**Calculated elastic constant C44, elastic constant C11 and Young's modulus of crystals of three elements**

The table below gives the elastic constant C44, elastic constant C11 and Young's modulus of 9 crystals of three elements, all calculated with PET-MAD-S 1.6 in UPET.

| crystal | structure | C44 (GPa) | C11 (GPa) | Young's modulus (GPa) |
|---|---|---|---|---|
| MgTiB4 | P6/mmm | 105 | 429.03 | 334.09 |
| InAlN2 | R-3m | 126 | 421.45 | 333.89 |
| TiTaRu2 | P4/mmm | 85 | 252.11 | 199.23 |
| SiSn2C5 | P3m1 | 38 | 167.17 | 67.72 |
| Si2GeSn | P31m | 32 | 125.81 | 100.16 |
| Si4Ge5Sn | I-4 | 53 | 120.48 | 106.82 |
| Li7Ag2N3 | R-3m | 23 | 109.74 | 94.83 |
| Ga2TeSe2 | I4_1md | 20 | 59.31 | 45.16 |
| BaSrIn6 | Fm-3m | 24 | 52.82 | 49.99 |

- In this table the highest elastic constant C44 belongs to InAlN2 (126 GPa) and the lowest to Ga2TeSe2 (20 GPa).
- As a rule, though not without exceptions, the crystals whose Young's modulus is higher also have the higher elastic constant C44.
- One exception is MgTiB4: its Young's modulus of 334.09 GPa is higher than the 333.89 GPa of InAlN2, but its elastic constant C44, 105 GPa, is lower than that of InAlN2, 126 GPa.